For 10 crystals that contain nickel, the table gives the net spin moment per atom, density and mean nearest-neighbour distance as calculated in SIESTA 5.4.2 at the PBE level. The mean atomic mass was obtained from the formula and is not an output of the runs.

\begin{tabular}{lrrrrr}
\hline
crystal & structure & net moment per atom (μB) & density (g/cm³) & mean nearest-neighbour distance (Å) & mean atomic mass (u) \\
\hline
Fe3NiC4 & Cm & 0.781 & 6.86 & 1.75 & 34.3 \\
MnFeCo2Ni2Pd2 & Pmmm & 1.484 & 9.24 & 2.59 & 69.9 \\
Ni2CuPt & P-6m2 & 0.344 & 12.33 & 2.56 & 94.0 \\
TaFeNiPt & P4mm & 0.877 & 14.36 & 2.61 & 122.6 \\
Fe4NiPtIr2 & C2/m & 1.553 & 13.69 & 2.60 & 107.7 \\
MnCoNi6 & P4/mmm & 1.156 & 8.66 & 2.49 & 58.3 \\
Ni2Au & I4/mmm & 0.372 & 13.19 & 2.50 & 104.8 \\
FeNi & CsCl type & 1.787 & 8.11 & 2.48 & 57.3 \\
NaLiNi2O4 & C2/m & 0.250 & 4.60 & 2.00 & 26.4 \\
CoNiRu2 & P4/mmm & 0.536 & 10.61 & 2.53 & 79.9 \\
\hline
\end{tabular}

The mean atomic mass and the mean nearest-neighbour distance tend to rise together: a higher mean atomic mass usually comes with a larger mean nearest-neighbour distance. Ni2Au and MnFeCo2Ni2Pd2 run counter to this tendency. The mean atomic mass of Ni2Au (104.8 u) exceeds that of MnFeCo2Ni2Pd2 (69.9 u), whereas the mean nearest-neighbour distance of Ni2Au (2.50 Å) is smaller than that of MnFeCo2Ni2Pd2 (2.59 Å).